Crystals of space group Fm-3m that contain lead: densities of states near the Fermi level

Here are 8 crystals of space group Fm-3m that contain lead. We calculated their densities of states near the Fermi level with LAK, using VASP. Before these runs, the structures had already been relaxed, using PBE. Everything is calculated except the mean atomic mass. That one you read off the formula. These results say nothing about whether the crystals can be made. Some of them have only been proposed on paper.

```
crystal    DOS within 0.2 eV of the Fermi level (states/eV per atom)  mean atomic mass (u)
TlPb3                                                           0.58                 206.5
MgIrPb2O6                                                       0.62                  72.7
GaPb3                                                           0.61                 172.8
ZrNbPb2O6                                                       0.39                  69.5
InPb3                                                           0.59                 184.1
SnPb3                                                           0.54                 185.1
ZnPb3                                                           0.47                 171.7
CoPb2TeO6                                                       0.63                  69.7
```

Which crystal has the highest density of states near the Fermi level? That's CoPb2TeO6, at 0.63 states/eV per atom. The lowest belongs to ZrNbPb2O6, at 0.39 states/eV per atom. What about the mean atomic mass and the density of states near the Fermi level? In this table I don't see a clear link between them. Look at GaPb3 0.61 states/eV per atom, InPb3 0.59 states/eV per atom, TlPb3 0.58 states/eV per atom. One element walking down its group. The density of states near the Fermi level keeps going down. The mean atomic mass of GaPb3 is 172.8 u. For ZnPb3 it's 171.7 u. Almost the same. But the density of states near the Fermi level is 0.61 states/eV per atom for one and 0.47 states/eV per atom for the other.